Table of basal-plane Drude plasma energy and mean nearest-neighbour distance for crystals of space group I4/mmm that contain palladium

Calculated with r2SCAN in the unnamed code, the basal-plane Drude plasma energy and mean nearest-neighbour distance of 11 crystals of space group I4/mmm that contain palladium are collected in the table below.

```
crystal  basal-plane Drude plasma energy (eV)  mean nearest-neighbour distance (Å)
TaPd2                                    4.30                               2.7380
CaPd2P2                                  4.45                               2.4791
YPd2Si2                                  4.71                               2.5392
Hf2Pd                                    4.83                               2.8756
TiPd2                                    5.01                               2.6688
InPd3                                    5.59                               2.7908
Ta3Pd2                                   5.73                               2.7431
InCuPd2                                  6.15                               2.7366
Cu2Pd                                    6.43                               2.4973
Cu3Pd                                    7.03                               2.5851
PdPt3                                    7.13                               2.7752
```

There is no clear link between mean nearest-neighbour distance and basal-plane Drude plasma energy among these crystals. The highest basal-plane Drude plasma energy in the table belongs to PdPt3 (7.13 eV), the lowest to TaPd2 (4.30 eV). Close in mean nearest-neighbour distance (2.7380 Å and 2.7431 Å), TaPd2 and Ta3Pd2 are clearly apart in basal-plane Drude plasma energy (4.30 eV and 5.73 eV).